### Calculated volume per atom and lattice parameter c of crystals of space group P4/nmm that contain cadmium

To get a feel for how such data can be read, we start from a table of 7 crystals of space group P4/nmm that contain cadmium. Their volume per atom and lattice parameter c were calculated with PBE in Quantum ESPRESSO.

```
crystal   volume per atom (Å³)   c (Å)
Be2CdGe2                15.922  10.277
TiCd                    19.104   9.029
HfCd                    21.820   9.234
ZrCd                    22.205   9.132
CdPtPb                  24.291   6.520
KCdSb                   32.793   8.302
CdIBr                   33.090   7.322
```

Of all the crystals listed, CdIBr has the largest volume per atom (33.090 Å³) and Be2CdGe2 the smallest (15.922 Å³). There is a clear inverse trend between the volume per atom and the lattice parameter c. On the whole, the crystals with a larger volume per atom show a smaller lattice parameter c.

The comparison of HfCd with TiCd goes against the trend. Although HfCd has the larger volume per atom of the two, 21.820 Å³ rather than 19.104 Å³, its lattice parameter c is larger: 9.234 Å against 9.029 Å. Going down a group of the periodic table does not give a steady trend in the volume per atom here, as the series TiCd 19.104 Å³, ZrCd 22.205 Å³, HfCd 21.820 Å³ shows.